The table lists the electronic permittivity, static permittivity and heat capacity at 300 K of 10 crystals that contain tellurium, calculated with PBEsol in VASP.

| crystal | structure | electronic relative permittivity | static relative permittivity | isobaric heat capacity at 300 K (J/(K·mol of atoms)) |
|---|---|---|---|---|
| Li8TeS3 | Pm-3m | 4.3 | 8 | 22 |
| ZnBeTe2 | P-4m2 | 8.2 | 10 | 23 |
| Mg2TeS | P3m1 | 5.1 | 8 | 23 |
| Li2Te | antifluorite | 5.1 | 8 | 23 |
| MgZnTe2 | R3m | 7.2 | 10 | 24 |
| NbCu3Te4 | P-43m | 10.7 | 11 | 24 |
| CaTe | rock salt | 6.9 | 12 | 25 |
| KLaTe2 | R-3m | 6.5 | 13 | 25 |
| K8TeSe3 | Pm-3m | 3.4 | 6 | 25 |
| Rb6Te2Se | Immm | 3.5 | 6 | 26 |

The electronic permittivity and the static permittivity tend to rise together. Where the electronic permittivity is higher, the static permittivity is mostly higher. The tendency does not hold for ZnBeTe2 and KLaTe2. Although ZnBeTe2 has the higher electronic permittivity, 8.2 against 6.5, its static permittivity of 10 is lower than the 13 of KLaTe2.